Elastic constant C11 and maximum zone-centre phonon frequency without LO shift computed for crystals that contain bismuth

The table listed the elastic constant C11 and maximum zone-centre phonon frequency without LO shift of 17 crystals that contain bismuth, calculated with MACE-MPA-0 in MACE.

| crystal | structure | C11 (GPa) | max. phonon at Γ, no LO shift (cm⁻¹) |
|---|---|---|---|
| InBiC3N6 | R3c | 61.63 | 2256.8 |
| ScFeBi2O6 | R3 | 199.42 | 601.1 |
| In3BiO6 | R3 | 224.85 | 543.5 |
| MnFeBi2O6 | R-3 | 183.73 | 528.2 |
| ScBiSO2 | I4mm | 186.50 | 516.6 |
| La3BiCl4O4 | I4mm | 136.03 | 496.1 |
| CuBiO2 | P4mm | 146.64 | 419.9 |
| FeRuBi2O6 | R3 | 172.88 | 394.3 |
| Al3Ga4BiAs6 | I-4m2 | 103.99 | 334.8 |
| Sr4Bi2O | I4/mmm | 79.18 | 241.8 |
| Ni3SnBi | P-6m2 | 168.15 | 227.5 |
| TiMnBiAs | P3m1 | 113.82 | 212.4 |
| ZnInNiBi | P3m1 | 88.43 | 185.8 |
| In2CdGeBi4 | I-42m | 39.91 | 160.2 |
| GeBiSbTe4 | R3m | 54.76 | 146.7 |
| Cs2AuBiI6 | P4/mmm | 43.51 | 108.7 |
| SrCd2Bi2 | P-3m1 | 48.12 | 101.2 |

The highest maximum zone-centre phonon frequency without LO shift was calculated for InBiC3N6, at 2256.8 cm⁻¹, and the lowest maximum zone-centre phonon frequency without LO shift for SrCd2Bi2, at 101.2 cm⁻¹. A higher elastic constant C11 mostly went together with a higher maximum zone-centre phonon frequency without LO shift.

The tendency did not hold for FeRuBi2O6 and InBiC3N6. With a higher elastic constant C11 (172.88 GPa against 61.63 GPa), FeRuBi2O6 nevertheless had the lower maximum zone-centre phonon frequency without LO shift of the two (394.3 cm⁻¹ against 2256.8 cm⁻¹). Taken separately, the 4 crystals that contain indium averaged 786.6 cm⁻¹ in maximum zone-centre phonon frequency without LO shift, while the others averaged 333.0 cm⁻¹.